### Calculated minimum optical phonon frequency, elastic constant C11 and elastic constant C33 for crystals that contain niobium

This table covers 20 crystals that contain niobium. For each, the minimum optical phonon frequency, elastic constant C11 and elastic constant C33 were computed with SevenNet-0. SevenNet was used.

```
crystal,structure,min. optical phonon at Γ (cm⁻¹),C11 (GPa),C33 (GPa)
Nb3Al3C5,P6_3/mmc,41,366,290.94
HfNb2CN2,P3m1,91,423,429.73
HfNbCr2Mo4,P4/mmm,51,190,210.49
TiNbCr2C2,P4mm,124,342,417.52
Ti2NbAlC2,P3m1,48,282,250.23
Nb3MoN4,P-6m2,64,333,387.20
Nb2Au3,I4/mmm,54,154,217.11
NbMo2,CdI2 type,118,299,314.93
Nb2W2C3,I4/mmm,-55,556,443.38
Nb2Mn,P-3m1,118,174,239.67
SrNb2PbO6,P4/mmm,-28,309,309.80
Ta5NbN6,P-6,91,353,558.57
BaCaScNbO6,R3,116,253,187.84
Li2TaNbO6,R-3,-106,227,234.95
NbW2CN2,P3m1,54,469,719.72
ZrHf2NbN4,P4/mmm,-66,416,498.75
TiTaNb2Co8,P3m1,55,295,294.95
Ta4NbC5,R-3m,70,471,425.96
Ta6Nb,R-3,57,208,203.72
TaNb4N5,R-3m,50,300,247.58
```

At the top of the range in minimum optical phonon frequency stands TiNbCr2C2, with 124 cm⁻¹. At the bottom stands Li2TaNbO6, with -106 cm⁻¹. A clear link between minimum optical phonon frequency and elastic constant C11 is not seen here.

Averaged over the 3 crystals that contain oxygen, the minimum optical phonon frequency is -6 cm⁻¹. Averaged over the others, it is 57 cm⁻¹. Nearly equal minimum optical phonon frequency does not mean equal elastic constant C11 here. NbW2CN2 has 54 cm⁻¹ and 469 GPa. TiTaNb2Co8 has 55 cm⁻¹ and 295 GPa. By convention, an imaginary phonon frequency is written here as a negative number. Any structure with such a frequency is taken to be unstable in this form. The calculations leave open whether all of these crystals can be made. Some are known only on paper.